## Crystals of three elements: Fermi velocity, formation energy and density of states near the Fermi level

Calculated values of Fermi velocity, formation energy and density of states near the Fermi level for 8 crystals of three elements follow. Method: r2SCAN. Program: GPAW.

\begin{tabular}{lrrrr}
\hline
crystal & structure & mean Fermi velocity (×10⁵ m/s) & formation energy (eV/atom) & DOS within 0.2 eV of the Fermi level (states/eV per atom) \\
\hline
TaVC & P3m1 & 2.93 & -0.606 & 0.322 \\
Li2LaIn & Heusler & 3.93 & -0.409 & 0.247 \\
PdTeSe & P3m1 & 5.98 & -0.328 & 0.405 \\
ZnCdTe2 & P4/mmm & 4.90 & -0.276 & 0.418 \\
HgZnTe2 & R-3m & 5.97 & -0.144 & 0.541 \\
TaSiC2 & P-4m2 & 4.17 & 0.123 & 0.503 \\
W2SiGe & Pmmm & 6.70 & 0.421 & 0.629 \\
ZnCuH2 & P4/mmm & 9.20 & 0.556 & 0.218 \\
\hline
\end{tabular}

ZnCuH2 has the highest formation energy in the table (0.556 eV/atom), and TaVC has the lowest formation energy (-0.606 eV/atom). In most cases, the Fermi velocity is higher where the formation energy is higher. TaSiC2 runs against this: its formation energy is higher than that of PdTeSe (0.123 eV/atom against -0.328 eV/atom), yet its Fermi velocity is lower (4.17 ×10⁵ m/s against 5.98 ×10⁵ m/s).